For 13 films with (010) faces we calculated the mean nearest-neighbour distance and density of states near the Fermi level with PBEsol, using Quantum ESPRESSO 7.5, and the results are collected in the table below.

```
crystal          crystal structure                     film  mean nearest-neighbour distance (Å)  DOS within 0.2 eV of the Fermi level (states/eV per atom)
BaSr(010)                     Cmmm                    6.7 Å                               4.0037                                                       1.39
Pd3P(010)                     Pnma                    3.7 Å                               2.2871                                                       0.77
Zr2VCN2(010)                  Imm2                    4.5 Å                               2.1025                                                       0.56
TiIrSi2(010)                P2_1/m                    4.0 Å                               2.4838                                                       0.56
Au3Pt(010)                    C2/m                    4.3 Å                               2.7477                                                       0.55
TiGe2(010)                       –  11 Å, Ge at the surface                               2.5937                                                       0.52
Cu3Pt(010)                    C2/m                    4.1 Å                               2.4979                                                       0.49
TaNbP2(010)                   Pmm2                   11.6 Å                               2.4663                                                       0.48
NiPdSi2(010)                Pmc2_1                   11.7 Å                               2.3252                                                       0.47
Mo2Si3Ge(010)                 Amm2                    9.1 Å                               2.5399                                                       0.47
PdPtGe2(010)                P2_1/m                    3.6 Å                               2.5027                                                       0.38
NiCu5(010)                    Cmmm                    5.3 Å                               2.4625                                                       0.36
Ca2MgSi2Pb(010)                  –   9 Å, Pb at the surface                               2.8175                                                       0.21
```

Across the table, the density of states near the Fermi level ranges from 0.21 states/eV per atom for Ca2MgSi2Pb(010) to 1.39 states/eV per atom for BaSr(010). The density of states near the Fermi level does not follow the mean nearest-neighbour distance in any evident way here.